# Calculated effective electron mass and minimum direct gap of crystals of four elements

The values in the table were not taken from experiment but calculated with r2SCAN in VASP 6.6.1: they gave the effective electron mass and minimum direct gap of 10 crystals of four elements. Before these calculations, the crystal structures had been relaxed with LDA. Unlike the other columns, the mean atomic mass was not calculated but taken from the chemical formula.

```json
[
  {"crystal": "Sc2AlGaO6", "structure": "P-6m2", "electron mass (mₑ)": 0.59, "mean atomic mass (u)": 28.3, "minimum direct gap (eV)": 4.22},
  {"crystal": "YSc3InN5", "structure": "Cm", "electron mass (mₑ)": 0.39, "mean atomic mass (u)": 40.9, "minimum direct gap (eV)": 1.66},
  {"crystal": "Ga2Cd3SiO8", "structure": "Cm", "electron mass (mₑ)": 0.24, "mean atomic mass (u)": 45.2, "minimum direct gap (eV)": 1.27},
  {"crystal": "Sc2Cd3SiO8", "structure": "Cm", "electron mass (mₑ)": 0.34, "mean atomic mass (u)": 41.7, "minimum direct gap (eV)": 1.70},
  {"crystal": "YScAl2N4", "structure": "P2/m", "electron mass (mₑ)": 0.36, "mean atomic mass (u)": 30.5, "minimum direct gap (eV)": 1.08},
  {"crystal": "YAlAsP", "structure": "R3m", "electron mass (mₑ)": 0.52, "mean atomic mass (u)": 55.4, "minimum direct gap (eV)": 1.81},
  {"crystal": "BaCaHf2O6", "structure": "P4/mmm", "electron mass (mₑ)": 0.48, "mean atomic mass (u)": 63.0, "minimum direct gap (eV)": 4.55},
  {"crystal": "AlGaSbAs", "structure": "P3m1", "electron mass (mₑ)": 0.17, "mean atomic mass (u)": 73.3, "minimum direct gap (eV)": 0.83},
  {"crystal": "Mg6ZnCdSe8", "structure": "Cmmm", "electron mass (mₑ)": 0.27, "mean atomic mass (u)": 59.7, "minimum direct gap (eV)": 0.84},
  {"crystal": "Ba2TiPbO6", "structure": "Amm2", "electron mass (mₑ)": 0.44, "mean atomic mass (u)": 62.6, "minimum direct gap (eV)": 1.69}
]
```

As a rule, though not without exceptions, the crystals with the larger minimum direct gap were also those with the larger effective electron mass. Comparing Sc2Cd3SiO8 with YSc3InN5 gave a counterexample. The minimum direct gap of Sc2Cd3SiO8, 1.70 eV, was larger than that of YSc3InN5, 1.66 eV, whereas its effective electron mass, 0.34 mₑ, was smaller than the 0.39 mₑ found for YSc3InN5. Taking only the 5 crystals that contain oxygen, we obtained a mean minimum direct gap of 2.69 eV, compared with 1.24 eV for all others.